The table gives mean nearest-neighbour distance, work function, density of states near the Fermi level and surface energy of 9 films that contain zirconium. These are calculated values, obtained with r2SCAN in the unnamed code.

```
crystal          crystal structure    film  mean nearest-neighbour distance (Å)  work function (eV)  DOS within 0.2 eV of the Fermi level (states/eV per atom)  surface energy (J/m²)
ZrTa2N3(10-10)               P-62m  18.3 Å                                2.106               4.810                                                       0.33                    3.0
ZrHfTiN3(11-20)               P3m1   9.4 Å                                2.119               2.922                                                       0.38                    2.8
ZrTa2C3(10-10)               P-3m1   5.5 Å                                2.030               4.575                                                       0.44                    3.8
ZrTiVN3(11-20)                P3m1   6.1 Å                                1.986               2.970                                                       0.45                    2.5
ZrWC2(11-20)                 P-6m2   7.7 Å                                2.124               3.811                                                       0.53                    3.4
ZrTiSi2(010)                Pmc2_1  15.4 Å                                2.522               3.759                                                       0.60                    2.4
ZrSi(001)                     Pnma   7.9 Å                                2.564               3.927                                                       0.79                    2.4
ZrNi2Si2(100)               I4/mmm   7.5 Å                                2.339               4.618                                                       0.80                    2.4
ZrHfSn(10-10)                P-62m   6.7 Å                                2.927               3.932                                                       1.27                    1.9
```

Sorting by mean nearest-neighbour distance roughly sorts by density of states near the Fermi level too. A larger mean nearest-neighbour distance mostly means a higher density of states near the Fermi level. Compare ZrTa2N3(10-10) and ZrTiVN3(11-20). Mean nearest-neighbour distance: 2.106 Å and 1.986 Å. Density of states near the Fermi level: 0.33 states/eV per atom and 0.45 states/eV per atom. So ZrTa2N3(10-10) has the larger mean nearest-neighbour distance but the lower density of states near the Fermi level. ZrHfSn(10-10) has the highest density of states near the Fermi level in the table, at 1.27 states/eV per atom. ZrTa2N3(10-10) has the lowest, at 0.33 states/eV per atom.